### Point defects in crystals that contain indium and their calculated outward shift of the neighbours and maximum shift of a host atom

Listed below are outward shift of the neighbours and maximum shift of a host atom for 6 point defects in crystals that contain indium. None of the values is measured, since all come from GFN1-xTB calculations in tblite.

<table>
<tr><th>crystal</th><th>crystal structure</th><th>defect</th><th>mean outward shift of neighbours (Å)</th><th>max. shift of a host atom (Å)</th></tr>
<tr><td>In3As2P</td><td>P3m1</td><td>In vacancy (next to 3 As and 1 P), cell of 23 atoms</td><td>-0.315</td><td>0.34</td></tr>
<tr><td>AlInP2</td><td>R3m</td><td>P-on-In antisite, cell of 28 atoms</td><td>-0.159</td><td>0.30</td></tr>
<tr><td>In3AsP2</td><td>P3m1</td><td>In vacancy (next to 4 P), cell of 23 atoms</td><td>-0.069</td><td>0.09</td></tr>
<tr><td>Al2In2AsP3</td><td>Pm</td><td>P-on-As antisite, cell of 32 atoms</td><td>-0.050</td><td>0.12</td></tr>
<tr><td>In2AsP</td><td>P-4m2</td><td>P-on-As antisite, cell of 32 atoms</td><td>-0.045</td><td>0.05</td></tr>
<tr><td>GaInAsP</td><td>C222</td><td>P-on-As antisite, −2.4% biaxial strain in the (110) plane, cell of 32 atoms</td><td>-0.039</td><td>0.05</td></tr>
</table>

Crystals with a larger maximum shift of a host atom tend to have a smaller outward shift of the neighbours. The trend does not hold for the P-on-As antisite in Al2In2AsP3 relative to the In vacancy in In3AsP2. The maximum shift of a host atom is larger for the P-on-As antisite in Al2In2AsP3 (0.12 Å) than for the In vacancy in In3AsP2 (0.09 Å). The outward shift of the neighbours of the P-on-As antisite in Al2In2AsP3 (-0.050 Å) is nonetheless larger than that of the In vacancy in In3AsP2 (-0.069 Å).